### Overview of minimum direct gap and electron affinity in films that contain oxygen

Calculated with PBEsol+U in VASP, the minimum direct gap and electron affinity of 7 films that contain oxygen are collected in the table below. PBE was used beforehand to relax the crystal structures.

| crystal | crystal structure | film | minimum direct gap (eV) | electron affinity (eV) |
|---|---|---|---|---|
| TiSnO4(100) | I-4m2 | 7.8 Å | 2.93 | 4.560 |
| MgZnO2(110) | P4/mmm | 8.6 Å | 2.52 | 3.310 |
| TiSiO4(100) | Cmmm | 6.3 Å | 3.65 | 4.259 |
| TiWO4(001) | P2_1/c | 9.9 Å | 0.60 | 4.671 |
| ZnSn2O5(001) | Cmcm | 15.6 Å | 0.80 | 5.874 |
| VAlO4(100) | I-4m2 | 7.4 Å | 1.74 | 6.347 |
| TiO2(001) | I4_1/amd | 12.1 Å | 2.05 | 4.459 |

- With 3.65 eV, TiSiO4(100) has the largest minimum direct gap listed, while TiWO4(001) has the smallest at 0.60 eV.
- Electron affinity and minimum direct gap tend to move in opposite directions here: a larger minimum direct gap mostly comes with a smaller electron affinity.
- Compared with TiWO4(001), VAlO4(100) has the larger minimum direct gap (1.74 eV against 0.60 eV), yet its electron affinity, at 6.347 eV against 4.671 eV, is larger.